### Formation energy and mean nearest-neighbour distance of crystals that contain arsenic

The table holds 17 crystals that contain arsenic. It lists their formation energy and mean nearest-neighbour distance. VASP 6.6.1 was used to compute these with PBE. The mean atomic mass is not a calculated result. It follows from the formula.

```
crystal          structure  formation energy (eV/atom)  mean atomic mass (u)  mean nearest-neighbour distance (Å)
Sr2Ag2BiAs           P-6m2                      -0.672                   112                               2.9816
K2NaAlAs2             Ibam                      -0.575                    46                               2.8937
LaZn2SnAs           P4/nmm                      -0.477                    93                               2.7613
Pd2BiAs              P-6m2                      -0.244                   124                               2.7163
Al2In2Sb3As           Pmm2                      -0.174                    90                               2.6635
Ga2InSb2As            P3m1                      -0.147                    95                               2.6315
Al2InSb2As              Cm                      -0.213                    81                               2.5999
In4AsP3         I2_12_12_1                      -0.233                    78                               2.5940
Al2Ga2Sb3As           Amm2                      -0.210                    79                               2.5787
Ga4In4Sb3As3P2          C2                      -0.194                    87                               2.5699
La2Be3As4            P-6m2                      -0.586                    67                               2.3905
Al2AsP               P2_13                      -0.391                    40                               2.3836
CoAs3                 Im-3                      -0.303                    71                               2.3449
Ga5AsP3N                Cm                      -0.305                    53                               2.2377
Ga5As2PN2               Cm                      -0.213                    56                               2.1381
TaOsAs2O8              I-4                      -1.236                    54                               1.9592
Cd2As2O7              C2/m                      -1.228                    44                               1.8151
```

Crystals with a higher mean atomic mass mostly have a larger mean nearest-neighbour distance as well. This is a tendency, not a strict rule. Compare Ga4In4Sb3As3P2 with K2NaAlAs2. The mean atomic mass is higher for Ga4In4Sb3As3P2, at 87 u against 46 u. The mean nearest-neighbour distance of Ga4In4Sb3As3P2, 2.5699 Å, is nevertheless smaller than that of K2NaAlAs2, 2.8937 Å. Sr2Ag2BiAs has the largest mean nearest-neighbour distance in the table, at 2.9816 Å. Cd2As2O7 has the smallest, at 1.8151 Å.